Calculated substitution energy, change in volume per atom and maximum gap near the Fermi level of point defects in crystals that contain germanium

Each row gives the substitution energy, change in volume per atom and maximum gap near the Fermi level of one of 10 point defects in crystals that contain germanium, as calculated with PBEsol in the unnamed code.

\begin{tabular}{lrrrrr}
\hline
crystal & crystal structure & defect & substitution energy (eV) & change in volume (\%) & max. gap near the Fermi level (eV) \\
\hline
Ge & P6\_3/mmc & Fe-doped, cell of 48 atoms & 1.8 & -1.40 & 0.28 \\
Ag2GeS3 & Cmc2\_1 & In-doped, cell of 36 atoms & 0.0 & 1.07 & 0.37 \\
Si5Ge7 & C2 & As-doped, cell of 36 atoms & 0.6 & 0.09 & 0.41 \\
Sr2GeS4 & P2\_1/m & Lu-doped, cell of 28 atoms & 1.6 & -2.53 & 1.07 \\
ZnGeN2 & Pna2\_1 & Ag-doped, cell of 32 atoms & 3.6 & 1.62 & 1.29 \\
GeO2 & P4\_2/mnm & P-doped, cell of 48 atoms & 1.1 & 0.22 & 1.35 \\
Si2GeN4 & Pm & Ce-doped, cell of 42 atoms & 1.9 & 3.95 & 1.48 \\
GeTe2O6 & P2\_1/c & Cl-doped, cell of 36 atoms & 2.4 & 3.89 & 1.90 \\
Sc2Ge2O7 & C2/m & Bi-doped, cell of 33 atoms & 4.0 & 2.08 & 2.34 \\
ZrGeO4 & P4/nbm & In-doped, cell of 24 atoms & 2.7 & 4.05 & 3.48 \\
\hline
\end{tabular}

Substitution energy ranges from 0.0 eV for In-doped Ag2GeS3 to 4.0 eV for Bi-doped Sc2Ge2O7. On the whole, sorting by maximum gap near the Fermi level also sorts by substitution energy, with some departures. Compare As-doped Si5Ge7 with Fe-doped Ge: maximum gap near the Fermi level 0.41 eV against 0.28 eV, substitution energy 0.6 eV against 1.8 eV. The maximum gap near the Fermi level of As-doped Si5Ge7 is larger, yet its substitution energy is lower.